### Formation energy and mean nearest-neighbour distance of crystals of three elements

Listed are 7 crystals of three elements and their formation energy and mean nearest-neighbour distance. The calculations used PBEsol and were carried out in VASP.

```
crystal	structure	formation energy (eV/atom)	mean nearest-neighbour distance (Å)
HfNbO4	P2_1/m	-3.080	2.060
TiWO4	Pmmm	-2.504	1.962
TlCuF4	R-3m	-1.496	2.093
Zr3HfSe8	C2/m	-1.086	2.667
MnGaPt	half-Heusler	-0.200	2.554
AlAuSn2	P-3m1	-0.123	2.733
TaWC2	P-6	-0.021	2.108
```

Among these crystals, AlAuSn2 has the largest mean nearest-neighbour distance (2.733 Å) and TiWO4 the smallest mean nearest-neighbour distance (1.962 Å). The formation energy mostly follows the mean nearest-neighbour distance. A larger mean nearest-neighbour distance usually comes with a higher formation energy.

Zr3HfSe8 and TaWC2 go against this. Although Zr3HfSe8 has the larger mean nearest-neighbour distance of the two (2.667 Å and 2.108 Å), its formation energy of −1.086 eV/atom is lower than the −0.021 eV/atom of TaWC2. The mean nearest-neighbour distance alone does not settle the formation energy. TlCuF4 and TaWC2 are close in mean nearest-neighbour distance (2.093 Å, 2.108 Å) yet differ clearly in formation energy (−1.496 eV/atom, −0.021 eV/atom).